Distance to the site's neighbours and density of states near the Fermi level of point defects in crystals that contain aluminium

The table lists the distance to the site's neighbours and density of states near the Fermi level of 17 point defects in crystals that contain aluminium, all calculated with r2SCAN in VASP.

| crystal | crystal structure | defect | mean distance to neighbours (Å) | DOS within 0.4 eV of the Fermi level (states/eV per atom) |
|---|---|---|---|---|
| Al5GaAs3N3 | P3m1 | Te-doped, cell of 48 atoms | 2.589 | 0.07 |
| MgAlB4 | Immm | Cd-doped, cell of 24 atoms | 2.531 | 0.16 |
| BaAl4 | I4/mmm | 20% K | 3.554 | 0.24 |
| Al5Mo | R-3c | As-doped, cell of 48 atoms | 2.796 | 0.27 |
| Al5InAs6 | P-3m1 | 20% Pb | 3.148 | 0.31 |
| TiNbAlC | P-3m1 | Hf-doped, cell of 32 atoms | 2.223 | 0.33 |
| Al5Ag | C2/m | In-doped, cell of 36 atoms | 2.917 | 0.33 |
| Al2Cu | I4/mcm | 12.5% Pt | 2.570 | 0.34 |
| AlPt2 | Pnma | Sn-doped, cell of 24 atoms | 2.757 | 0.34 |
| AlAs | rock salt | Hg-doped, cell of 32 atoms | 2.762 | 0.36 |
| AlNi | CsCl type | Bi-doped, cell of 32 atoms | 2.735 | 0.36 |
| NbAl10W | P312 | 10% Cd | 2.876 | 0.43 |
| AlIr | CsCl type | 6.25% Pb | 2.698 | 0.49 |
| HfAl2 | cubic Laves | 25% Au | 2.615 | 0.58 |
| La3AlO | Pm-3m | S-doped, cell of 40 atoms | 2.696 | 0.66 |
| Ti3Al2Cu2 | I4mm | 25% Pt | 2.741 | 0.67 |
| TiAl | P4/mmm | Ge-doped, cell of 32 atoms | 2.821 | 0.77 |

The distance to the site's neighbours and the density of states near the Fermi level show no clear relation in this table.